For 18 crystals that contain tantalum I calculated the Young's modulus and bulk modulus with MACE-MPA-0, using MACE. The results are in the table below.

```
crystal        structure  Young's modulus (GPa)  bulk modulus (GPa)
NaTa2O6            Fd-3m                 137.99                87.7
Li4TaNbVBiO12         R3                 112.24                99.5
Ba3Ta2PbO9         P-3m1                 125.45               110.2
LiTaO3               R3c                 202.34               117.8
TiTaO4             I-4m2                  57.63               124.0
Ba2TaGaO6          Fm-3m                 199.26               145.7
Ti3TaZn2Si2         Fmm2                 161.01               154.5
LaTaGe2O8          I-4m2                 169.99               170.0
Ta2AuPd             Pmmm                 185.45               215.3
Ta2NbCo12Mo         Imm2                 262.93               232.9
Ta3VC2          P6_3/mmc                 218.39               257.2
Ta3Co5Rh2Ru2        Pmm2                 318.44               260.9
TaNbC2              Ama2                 236.92               314.7
TaNb3C4             Imm2                 231.68               321.8
Ta2WCN2             Amm2                 349.66               333.0
TiTa3C4            Pm-3m                 551.69               348.9
ZrTa4C5             Immm                 543.74               360.2
TaMo2N3            P-62m                 448.08               404.8
```

- Of all entries, TiTa3C4 has the highest Young's modulus, at 551.69 GPa, and TiTaO4 has the lowest, at 57.63 GPa.
- Crystals with a higher Young's modulus mostly have a higher bulk modulus as well, though not in every case.
- One exception is NaTa2O6: its Young's modulus is higher than that of TiTaO4 (137.99 GPa against 57.63 GPa), yet its bulk modulus is lower (87.7 GPa against 124.0 GPa).
- A further case is LiTaO3 compared with Ti3TaZn2Si2. Its Young's modulus is higher (202.34 GPa versus 161.01 GPa), and still the bulk modulus comes out lower for LiTaO3, at 117.8 GPa against 154.5 GPa for Ti3TaZn2Si2.
- Mean Young's modulus: 143.56 GPa for the 7 crystals that contain oxygen, 318.91 GPa for all others.